## Table of net spin moment per atom and work function for films that contain cobalt

Each row gives the calculated net spin moment per atom and work function for one of 12 films that contain cobalt. The calculations used vdW-DF, run in SIESTA. All structures had been relaxed with PBEsol before these calculations.

| crystal | crystal structure | film | net moment per atom (μB) | work function (eV) |
|---|---|---|---|---|
| Co3Pd2(111) | – | 10 Å, Pd at the surface | 1.1 | 5.00 |
| CoNiB(110) | Fmmm | 7.1 Å | 0.3 | 4.62 |
| Fe2Co3(111) | – | 10 Å, Fe at the surface | 1.9 | 4.86 |
| Fe3Co2Ni(110) | P4/mmm | 8.0 Å | 2.1 | 4.59 |
| Co2Ir3(001) | – | 10 Å, Co at the surface | 0.8 | 3.89 |
| Co3Pt2(111) | – | 10 Å, Pt at the surface | 1.1 | 5.29 |
| CoNi6(100) | C2/m | 9.9 Å | 0.8 | 4.29 |
| CoNi2(0001) | CdI2 type | 12.0 Å | 1.0 | 4.59 |
| Co2Pd(100) | Immm | 3.9 Å | 1.4 | 4.18 |
| CoNiRu(010) | P2_1/m | 6.4 Å | 0.6 | 4.18 |
| CoRu(0001) | – | 8 Å, Co at the surface | 0.8 | 4.25 |
| CoSi(110) | CsCl type | 7.8 Å | 0.1 | 4.75 |

The data give no clear trend of net spin moment per atom with work function. Of all entries, Fe3Co2Ni(110) has the largest net spin moment per atom, at 2.1 μB. CoSi(110) has the smallest, at 0.1 μB. With almost equal work functions, 4.62 eV for CoNiB(110) and 4.59 eV for Fe3Co2Ni(110), the two crystals still differ markedly in net spin moment per atom: 0.3 μB against 2.1 μB.